Given: the volume per atom, band gap and effective electron mass of 6 crystals of three elements, as calculated with r2SCAN+SOC in VASP.

| crystal | structure | volume per atom (Å³) | band gap (eV) | electron mass (mₑ) |
|---|---|---|---|---|
| Ca2OsH6 | Fm-3m | 10.5 | 2.90 | 0.74 |
| CaTiO3 | P4mm | 11.7 | 2.54 | 0.67 |
| Sr2OsH6 | Fm-3m | 12.3 | 2.50 | 0.77 |
| BaTiO3 | P4mm | 12.9 | 2.23 | 0.67 |
| NaSbF6 | Fm-3m | 17.6 | 6.11 | 0.89 |
| KSbF6 | Fm-3m | 22.8 | 6.45 | 1.07 |

Crystals with a larger band gap mostly have a larger effective electron mass. Ca2OsH6 breaks this tendency: its band gap is larger than that of Sr2OsH6 (2.90 eV against 2.50 eV), yet its effective electron mass is smaller (0.74 mₑ against 0.77 mₑ).